Films with (001) faces: ionisation energy, electron affinity and band gap

The table below lists the ionisation energy, electron affinity and band gap of 15 films with (001) faces, calculated with SCAN in VASP 6.6.1. Each crystal structure was first relaxed with PBEsol, and the calculations were then performed on the relaxed structures.

| crystal | crystal structure | film | ionisation energy (eV) | electron affinity (eV) | band gap (eV) |
|---|---|---|---|---|---|
| SnO2(001) | rutile | 8.0 Å | 6.82 | 5.83 | 1.0 |
| Zr3S2O4(001) | – | 8 Å, S at the surface | 7.01 | 5.18 | 1.8 |
| Ti3SO5(001) | – | 14 Å, S at the surface | 7.49 | 5.18 | 2.3 |
| Ti3SeO5(001) | – | 14 Å, Se at the surface | 6.96 | 5.06 | 1.9 |
| PtP2(001) | Pa-3 | 5.7 Å | 5.62 | 4.98 | 0.6 |
| TiO2(001) | Pnma | 13.5 Å | 6.91 | 3.88 | 3.0 |
| PbSe(001) | rock salt | 18.3 Å | 4.56 | 3.62 | 0.9 |
| PbTe(001) | rock salt | 19.3 Å | 4.68 | 3.61 | 1.1 |
| Sc3Al2N5(001) | Immm | 7.6 Å | 3.24 | 2.58 | 0.7 |
| Zn2Te3O8(001) | C2/c | 5.8 Å | 6.12 | 2.44 | 3.7 |
| ZrO2(001) | I4_1/amd | 5.3 Å | 6.16 | 2.04 | 4.1 |
| MgO(001) | rock salt | 12.6 Å | 5.50 | 1.24 | 4.3 |
| LiBr(001) | rock salt | 8.1 Å | 6.90 | 1.14 | 5.8 |
| RbBr(001) | rock salt | 10.2 Å | 6.12 | 1.14 | 5.0 |
| NaF(001) | rock salt | 11.6 Å | 7.23 | 0.65 | 6.6 |

As the electron affinity becomes larger, the band gap mostly becomes smaller, with some exceptions. Ti3SO5(001) and Sc3Al2N5(001) go against this tendency. The electron affinity is larger for Ti3SO5(001) (5.18 eV) than for Sc3Al2N5(001) (2.58 eV), whereas the band gap of Ti3SO5(001), 2.3 eV, is larger than that of Sc3Al2N5(001), 0.7 eV. Averaged over the 3 crystals that contain titanium, the electron affinity is 4.71 eV. The remaining crystals average 2.87 eV. The electron affinity ranges from 0.65 eV for NaF(001) to 5.83 eV for SnO2(001).